Results for films that contain titanium: work function, density of states near the Fermi level and surface energy

For 15 films that contain titanium, the work function, density of states near the Fermi level and surface energy were calculated with r2SCAN in GPAW 26.7.0 and are given below.

| crystal | crystal structure | film | work function (eV) | DOS within 0.2 eV of the Fermi level (states/eV per atom) | surface energy (J/m²) |
|---|---|---|---|---|---|
| ZrTi2CN2(110) | I4/mmm | 8.8 Å | 2.87 | 0.29 | 1.22 |
| TiSi2(001) | Cmcm | 7.1 Å | 4.51 | 0.42 | 1.70 |
| TiCrC2(11-20) | R-3m | 8.8 Å | 4.42 | 0.43 | 2.88 |
| ZrTiSi3Ge(100) | C2 | 8.7 Å | 4.06 | 0.45 | 1.51 |
| TiGe2(010) | Fddd | 6.4 Å | 4.66 | 0.45 | 1.27 |
| TiRu(110) | CsCl type | 17.2 Å | 4.50 | 0.45 | 2.77 |
| TiFe(110) | CsCl type | 16.5 Å | 4.52 | 0.47 | 2.87 |
| Ti4VN5(001) | Immm | 22.2 Å | 3.02 | 0.49 | 2.97 |
| TiPdSi2(010) | P2_1/m | 7.0 Å | 4.56 | 0.56 | 1.42 |
| Ti2SiGe(010) | C2/m | 7.3 Å | 4.01 | 0.68 | 1.68 |
| TiTaC(11-20) | P3m1 | 6.1 Å | 3.32 | 0.74 | 3.20 |
| Ti2Ni2SiGe(010) | P2_1/m | 7.3 Å | 4.49 | 0.89 | 2.54 |
| Ti3Al2Ga(100) | C2/m | 16.9 Å | 3.99 | 0.93 | 2.26 |
| TiSiGe(010) | Fdd2 | 6.5 Å | 3.97 | 0.94 | 1.85 |
| Ti3Sn(0001) | P6_3/mmc | 4.7 Å | 4.28 | 1.85 | 1.65 |

In the table, ZrTi2CN2(110) has the lowest density of states near the Fermi level, 0.29 states/eV per atom, and Ti3Sn(0001) the highest, 1.85 states/eV per atom. Sorting by work function leaves the density of states near the Fermi level without a recognizable pattern.